For each of 6 point defects in crystals that contain nitrogen, the table gives the maximum gap near the Fermi level and defect formation energy as calculated with r2SCAN+D3(BJ) in the unnamed code.

```
crystal	crystal structure	defect	max. gap near the Fermi level (eV)	defect formation energy (eV)
AgCNO	Cmcm	N-on-C antisite, cell of 32 atoms	2.3	1.30
GaN	wurtzite	Li interstitial, +2% biaxial strain in the (0001) plane, cell of 37 atoms	2.1	2.13
AlIn5N6	P3m1	N vacancy (site 6 of 6), cell of 35 atoms	0.6	2.69
AlBN2	Pmc2_1	N vacancy (next to 2 Al and 2 B), cell of 63 atoms	1.8	5.00
Ga3AsN2	Cmc2_1	Ga interstitial, cell of 37 atoms	1.1	5.78
SiGe3Sn2N8	R3m	Sn vacancy (6-fold site), cell of 27 atoms	0.6	6.94
```

On the whole, the defect formation energy falls as the maximum gap near the Fermi level rises. Compare the Ga interstitial in Ga3AsN2 with the N vacancy in AlIn5N6: the maximum gap near the Fermi level is 1.1 eV against 0.6 eV, so larger for the Ga interstitial in Ga3AsN2, while the defect formation energy of the Ga interstitial in Ga3AsN2 is higher, 5.78 eV against 2.69 eV.